The table below lists the density and formation energy of 8 crystals that contain cobalt, all calculated with SevenNet-0 in SevenNet.

| crystal | density (g/cm³) | formation energy (eV/atom) |
|---|---|---|
| Ta4CoRu (P4/mmm) | 13.288 | 0.10 |
| AlCo2Ni (I4/mmm) | 7.439 | -0.27 |
| V3Co (Pm-3n) | 7.018 | -0.19 |
| ZrCo6Si3Ge3 (P-6m2) | 7.459 | -0.44 |
| AlGaCoRu (P4mm) | 8.301 | -0.51 |
| Co3NiCu (R3m) | 8.937 | 0.05 |
| Co2Rh3Ru7 (P-62m) | 11.518 | 0.11 |
| CoNi2Rh3 (R32) | 10.530 | 0.07 |

If we order the crystals by density, the formation energy mostly increases along the list, so a higher density tends to come with a higher formation energy. AlGaCoRu and V3Co go against this tendency. AlGaCoRu has the higher density (8.301 g/cm³ against 7.018 g/cm³), yet its formation energy is lower: -0.51 eV/atom against -0.19 eV/atom. Of all the crystals in the table, Co2Rh3Ru7 has the highest formation energy, 0.11 eV/atom, and AlGaCoRu the lowest, -0.51 eV/atom.